## Table: elastic constant C44, bulk modulus, Poisson's ratio and elastic constant C11 of crystals of space group R-3m

The table lists elastic constant C44, bulk modulus, Poisson's ratio and elastic constant C11 for 7 crystals of space group R-3m, calculated with SevenNet-0+D3(BJ) in SevenNet 0.13.0. Calculations like these leave open whether each crystal can be made. A few have never existed outside of paper.

| crystal | C44 (GPa) | bulk modulus (GPa) | Poisson's ratio | C11 (GPa) |
|---|---|---|---|---|
| Zr3Hf2O10 | 133 | 235 | 0.32 | 360.0 |
| Y4HfSi3O14 | 122 | 219 | 0.30 | 353.0 |
| ScGa6InN8 | 86 | 205 | 0.32 | 341.2 |
| Y4HfGe3O14 | 105 | 190 | 0.29 | 312.6 |
| Cs2CdS2O6 | 6 | 31 | 0.38 | 72.8 |
| BiSbTeSe2 | 16 | 43 | 0.35 | 67.9 |
| Sb2Se3 | 16 | 44 | 0.36 | 62.1 |

As a rule, though not without exceptions, a crystal with a higher elastic constant C44 has a lower Poisson's ratio. Not every pair follows this. For Zr3Hf2O10 the elastic constant C44 is 133 GPa, for Y4HfGe3O14 it is 105 GPa, yet the Poisson's ratio of Zr3Hf2O10, at 0.32, is higher than the 0.29 of Y4HfGe3O14. Of the entries, 3 contain hafnium. Their Poisson's ratio averages 0.30, that of the others 0.35. The Poisson's ratio ranges from 0.29 for Y4HfGe3O14 to 0.38 for Cs2CdS2O6.